# Density, maximum zone-centre phonon frequency without LO shift, band gap and mean nearest-neighbour distance across crystals of two elements

We report density, maximum zone-centre phonon frequency without LO shift, band gap and mean nearest-neighbour distance of 10 crystals of two elements, all computed with PBEsol+D4 using the unnamed plane-wave code.

| crystal | density (g/cm³) | max. phonon at Γ, no LO shift (cm⁻¹) | band gap (eV) | mean nearest-neighbour distance (Å) |
|---|---|---|---|---|
| SrC2 (I4/mmm) | 3.40 | 1867 | 1.36 | 1.7505 |
| MgSe (NiAs type) | 4.31 | 376 | 2.45 | 2.7104 |
| AlAs (zinc blende) | 3.77 | 360 | 1.31 | 2.4431 |
| MgSe (wurtzite) | 3.33 | 294 | 2.58 | 2.5548 |
| CaO (rock salt) | 3.48 | 280 | 3.54 | 2.3750 |
| MgSe (zinc blende) | 3.33 | 277 | 2.59 | 2.5565 |
| Na3As (P6_3/mmc) | 2.45 | 214 | 0.15 | 2.9248 |
| Na3Sb (P6_3/mmc) | 2.78 | 202 | 0.46 | 3.0897 |
| MgSe (rock salt) | 4.33 | 201 | 1.81 | 2.7064 |
| Na3Bi (P6_3/mmc) | 3.83 | 187 | 0.00 | 3.1495 |

Sorting by density reveals no consistent pattern in the band gap. The mean density is 3.02 g/cm³ for the 3 crystals that contain sodium and 3.71 g/cm³ for all others. MgSe (rock salt) has the highest density (4.33 g/cm³), Na3As the lowest (2.45 g/cm³).